Calculated density and mean nearest-neighbour distance for crystals of space group I-43m

Calculated density and mean nearest-neighbour distance for 9 crystals of space group I-43m. Method PET-MAD-S 1.6, program UPET 0.3.1. Note on mean atomic mass: derived from the formula only.

```
crystal    density (g/cm³)  mean atomic mass (u)  mean nearest-neighbour distance (Å)
TaTl3Se4              7.28                138.75                                 2.72
VTl3Se4               6.76                122.50                                 2.63
VAg3Se4               6.71                 86.30                                 2.52
NbTl3Se4              6.70                127.74                                 2.73
Tl3SbS4               6.15                107.89                                 2.67
Na3VSe4               3.68                 54.47                                 2.56
Li3SbS4               2.84                 33.85                                 2.51
Ca4Al6O13             2.59                 23.05                                 1.87
Na3AsS4               2.58                 34.02                                 2.44
```

NbTl3Se4 has the largest mean nearest-neighbour distance in the table, 2.73 Å. Ca4Al6O13 has the smallest, 1.87 Å. Where the mean nearest-neighbour distance is larger, the mean atomic mass is mostly higher too. NbTl3Se4 and TaTl3Se4 go against the trend. Mean nearest-neighbour distance: 2.73 Å and 2.72 Å. Mean atomic mass: 127.74 u and 138.75 u, so the mean atomic mass of NbTl3Se4 is lower. Pair VAg3Se4/Li3SbS4. Mean nearest-neighbour distance: 2.52 Å/2.51 Å, nearly equal. Mean atomic mass: 86.30 u/33.85 u, clearly apart.